Table of computed elastic constant C13 and lattice parameter a for crystals of space group R-3m

For 12 crystals of space group R-3m, the elastic constant C13 and lattice parameter a given here were obtained from calculations with PBE+D3(BJ), performed in GPAW.

\begin{tabular}{lrr}
\hline
crystal & C13 (GPa) & a (Å) \\
\hline
Bi2S3 & 21.72 & 4.01 \\
As & 30.43 & 3.79 \\
Bi2Se3 & 25.82 & 4.14 \\
Bi2Te3 & 27.43 & 4.38 \\
GaS & 11.47 & 3.62 \\
Sb2S3 & 20.28 & 3.88 \\
In2S3 & 18.20 & 3.80 \\
MgI2 & 6.31 & 4.12 \\
CdI2 & 8.41 & 4.24 \\
CdCl2 & 11.40 & 3.85 \\
Sb & 28.16 & 4.31 \\
CdBr2 & 9.40 & 3.99 \\
\hline
\end{tabular}

The elastic constant C13 ranges from 6.31 GPa for MgI2 to 30.43 GPa for As. No evident connection between the lattice parameter a and the elastic constant C13 can be discerned in these data. Descending one group of the periodic table in a single element gives the series Bi2S3 21.72 GPa, Bi2Se3 25.82 GPa, Bi2Te3 27.43 GPa, along which the elastic constant C13 increases throughout.